Here we list volume per atom, density and band gap for 6 crystals of the CdI2 type that contain oxygen. The calculations used PBEsol and were run in the unnamed code.

```
crystal,volume per atom (Å³),density (g/cm³),band gap (eV)
SnO2,14.62,5.71,2.2
SiO2,9.28,3.58,6.3
CrO2,11.48,4.05,0.0
PbO2,15.84,8.36,0.7
TaO2,12.03,9.80,0.0
TiO2,12.74,3.47,2.7
```

Crystals with a higher density mostly have a smaller band gap. There are exceptions. Compare PbO2 and CrO2. PbO2 has the higher density, 8.36 g/cm³ against 4.05 g/cm³. But its band gap is larger, 0.7 eV against 0.0 eV.